Listed below are 7 crystals of space group P3m1 together with their density of states near the Fermi level and formation energy. All values were obtained from r2SCAN calculations performed in GPAW 26.7.0.

```
crystal     DOS within 0.2 eV of the Fermi level (states/eV per atom)  formation energy (eV/atom)
InCdCuO3                                                        0.366                     -1.0774
Cr3Re7                                                          1.044                      0.2745
GeSnPb2                                                         0.316                      0.1865
Ga2SbAs                                                         0.017                     -0.3025
CuAgAu3Sn3                                                      0.366                     -0.0448
Si3Ge2SnC2                                                      0.095                      0.4286
Ga3SbAs4                                                        0.275                     -0.1890
```

In this table, the formation energy and the density of states near the Fermi level show no clear relation.